Mean nearest-neighbour distance and formation energy in crystals of space group I4_1/amd that contain oxygen

Listed here are 14 crystals of space group I4_1/amd that contain oxygen with their mean nearest-neighbour distance and formation energy, as calculated with MACE-MPA-0+D3(BJ) in MACE 0.3.16.

```json
[
  {"crystal": "HfSiO4", "mean nearest-neighbour distance (Å)": 1.714, "formation energy (eV/atom)": -3.45},
  {"crystal": "NaScO2", "mean nearest-neighbour distance (Å)": 2.122, "formation energy (eV/atom)": -3.03},
  {"crystal": "LaPO4", "mean nearest-neighbour distance (Å)": 1.707, "formation energy (eV/atom)": -3.27},
  {"crystal": "LiInO2", "mean nearest-neighbour distance (Å)": 2.183, "formation energy (eV/atom)": -1.95},
  {"crystal": "CsReO4", "mean nearest-neighbour distance (Å)": 1.979, "formation energy (eV/atom)": -2.06},
  {"crystal": "HfTiO4", "mean nearest-neighbour distance (Å)": 1.856, "formation energy (eV/atom)": -3.40},
  {"crystal": "ZrSnO4", "mean nearest-neighbour distance (Å)": 1.989, "formation energy (eV/atom)": -2.48},
  {"crystal": "HfSnO4", "mean nearest-neighbour distance (Å)": 1.978, "formation energy (eV/atom)": -2.57},
  {"crystal": "LiYO2", "mean nearest-neighbour distance (Å)": 2.246, "formation energy (eV/atom)": -3.12},
  {"crystal": "YAsO4", "mean nearest-neighbour distance (Å)": 1.815, "formation energy (eV/atom)": -2.60},
  {"crystal": "ZrHfO4", "mean nearest-neighbour distance (Å)": 2.196, "formation energy (eV/atom)": -3.64},
  {"crystal": "LiGaO2", "mean nearest-neighbour distance (Å)": 1.973, "formation energy (eV/atom)": -2.19},
  {"crystal": "H2O", "mean nearest-neighbour distance (Å)": 0.989, "formation energy (eV/atom)": -1.20},
  {"crystal": "LiAlO2", "mean nearest-neighbour distance (Å)": 1.897, "formation energy (eV/atom)": -2.94}
]
```

- No crystal here exceeds the formation energy of H2O, which is -1.20 eV/atom, and none falls below that of ZrHfO4, which is -3.64 eV/atom.
- Between mean nearest-neighbour distance and formation energy there is no evident link in these data.
- LiInO2 and ZrHfO4 have nearly the same mean nearest-neighbour distance, 2.183 Å and 2.196 Å, but clearly different formation energies: -1.95 eV/atom and -3.64 eV/atom.
- The 4 crystals that contain hafnium have a mean formation energy of -3.27 eV/atom. The others average -2.48 eV/atom.